So we have 14 single layers. For each, the table shows the band gap and mean nearest-neighbour distance, calculated with r2SCAN+D4. The code was the unnamed code.

```
crystal       band gap (eV)  mean nearest-neighbour distance (Å)
GaSe                    2.6                                 2.44
AlIn5TeSe3S2            1.9                                 2.53
Sb2Te3                  0.9                                 3.03
CdCl2                   4.7                                 2.64
Hg2AsI                  0.0                                 2.68
BN                      5.2                                 1.44
AlN                     3.5                                 1.79
Bi5SbTe3Se6             0.9                                 2.90
In6TeSe3S2              2.0                                 2.61
GaN                     2.8                                 1.83
Al5InTeSe3S2            2.1                                 2.42
AlCl3                   6.3                                 2.32
Bi5SbTe9                1.1                                 3.07
MgCdI4                  2.8                                 2.95
```

Now compare the mean nearest-neighbour distance with the band gap. A larger mean nearest-neighbour distance mostly comes with a smaller band gap. The trend isn't perfect. Compare MgCdI4 with AlIn5TeSe3S2. Mean nearest-neighbour distance: 2.95 Å and 2.53 Å. Band gap: 2.8 eV and 1.9 eV. So MgCdI4 has the larger mean nearest-neighbour distance, but its band gap is larger.

For the mean nearest-neighbour distance, the two ends are Bi5SbTe9 at 3.07 Å and BN at 1.44 Å. Here's a pair worth a look. Mean nearest-neighbour distance: 2.64 Å for CdCl2, 2.68 Å for Hg2AsI. Close. Band gap: 4.7 eV and 0.0 eV. Not close.